## Calculated density and minimum direct gap of crystals of space group Pm

Listed: density and minimum direct gap of 6 crystals of space group Pm, computed with revPBE in SIESTA. It is not shown by calculations of this kind that all these crystals can be made. Some have only been described on paper.

| crystal | density (g/cm³) | minimum direct gap (eV) |
|---|---|---|
| Mg2ZnCdSe4 | 4.085 | 1.70 |
| ZrMoO5 | 4.444 | 1.29 |
| ZnBeCd2Se4 | 4.939 | 1.08 |
| BeCd2HgS4 | 4.979 | 1.17 |
| BeCd2HgSe4 | 5.732 | 0.57 |
| Ta3NbO10 | 6.633 | 2.32 |

At 6.633 g/cm³, the density of Ta3NbO10 is the highest in the table. The lowest is that of Mg2ZnCdSe4, at 4.085 g/cm³. No clear relation between the density and the minimum direct gap is seen in this table.